Change in volume per atom, density of states near the Fermi level and distance to the site's neighbours computed for a set of point defects in crystals that contain bismuth

Each of the 16 point defects in crystals that contain bismuth in the table was calculated with r2SCAN in the unnamed code, and the table gives the resulting change in volume per atom, density of states near the Fermi level and distance to the site's neighbours.

\begin{tabular}{lrrrrr}
\hline
crystal & crystal structure & defect & change in volume (\%) & DOS within 0.4 eV of the Fermi level (states/eV per atom) & mean distance to neighbours (Å) \\
\hline
Pt2Bi3Sb & R-3 & Cd-doped, cell of 24 atoms & 0.363 & 0.38 & 2.88 \\
AgPtBi2 & P-3m1 & Mg-doped, cell of 36 atoms & -1.014 & 0.34 & 2.86 \\
Ag4SnBi & F-43m & Si-doped, cell of 24 atoms & -1.423 & 0.32 & 3.36 \\
PdBi2 & C2/m & 6.25\% Sn & -0.887 & 0.41 & 2.81 \\
GaBi & zinc blende & S-doped, cell of 32 atoms & -1.482 & 0.15 & 2.54 \\
La2BiO2 & I4/mmm & F-doped, cell of 25 atoms & -1.047 & 0.17 & 2.50 \\
NiAuSn6Bi2 & C2 & 5.56\% In & -0.078 & 0.42 & 3.06 \\
Al2Ni12BiSb & Fmm2 & Ga-doped, cell of 32 atoms & 0.070 & 0.79 & 2.56 \\
Cu3BiSe4 & I-42m & Sn-doped, cell of 32 atoms & -1.130 & 0.53 & 2.60 \\
Hf4BiAsP2 & P-6m2 & Ti-doped, cell of 32 atoms & -0.660 & 0.28 & 2.48 \\
Bi & R-3m & Ag-doped, cell of 32 atoms & -2.259 & 0.27 & 3.19 \\
Sc2BiP & P6\_3/mmc & Sb-doped, cell of 32 atoms & -0.312 & 0.41 & 2.95 \\
In3TlBi3Sb & Amm2 & 8.33\% Zn & -1.167 & 0.37 & 2.88 \\
CaCdBiF & P4/nmm & Sn-doped, cell of 32 atoms & -0.396 & 0.12 & 2.90 \\
Bi2Se & P-3m1 & Te-doped, cell of 36 atoms & 1.175 & 0.56 & 3.27 \\
NaBi & P4/mmm & Ti-doped, cell of 32 atoms & 0.557 & 0.34 & 3.31 \\
\hline
\end{tabular}

- Within this set, there is no evident tendency linking distance to the site's neighbours with change in volume per atom.
- Although the distance to the site's neighbours of S-doped GaBi (2.54 Å) is close to that of Ga-doped Al2Ni12BiSb (2.56 Å), the two differ noticeably in change in volume per atom, with -1.482 % against 0.070 %.
- The distance to the site's neighbours ranges from 2.48 Å for Ti-doped Hf4BiAsP2 to 3.36 Å for Si-doped Ag4SnBi.